# Volume per atom, density and formation energy of crystals that contain zirconium

Below are 10 crystals that contain zirconium. The columns give their volume per atom, density and formation energy. These values come from LDA calculations in Quantum ESPRESSO 7.5. The mean atomic mass does not come from the calculations. The formula fixes it.

| crystal | structure | volume per atom (Å³) | mean atomic mass (u) | density (g/cm³) | formation energy (eV/atom) |
|---|---|---|---|---|---|
| Zr2Nb3N5 | R-3m | 10.79 | 53.1 | 8.18 | -1.735 |
| KLaZr2O6 | I-42m | 13.33 | 45.6 | 5.68 | -3.559 |
| ZrNbSi2 | Pmmm | 16.14 | 60.1 | 6.18 | -0.488 |
| ZrS | zinc blende | 22.45 | 61.6 | 4.56 | -1.135 |
| ZrHfSiC | P4/mmm | 15.33 | 77.5 | 8.39 | -0.437 |
| ZrCo6Si5Ge | P6mm | 11.58 | 50.6 | 7.25 | -0.666 |
| ZrNiRuSi2 | I-4m2 | 13.97 | 61.4 | 7.30 | -0.840 |
| Sr2ZrHfO6 | I4/m | 13.23 | 54.1 | 6.79 | -3.731 |
| ZrHfAl4C5 | R3m | 11.54 | 39.8 | 5.72 | -0.438 |
| Zr3Pt | P6_3/mmc | 19.12 | 117.2 | 10.18 | -0.448 |

The mean atomic mass mostly grows with the volume per atom. A few crystals may break this pattern. An exception: KLaZr2O6 has a volume per atom of 13.33 Å³, above the 10.79 Å³ of Zr2Nb3N5. Its mean atomic mass, 45.6 u, is lower than the 53.1 u of Zr2Nb3N5.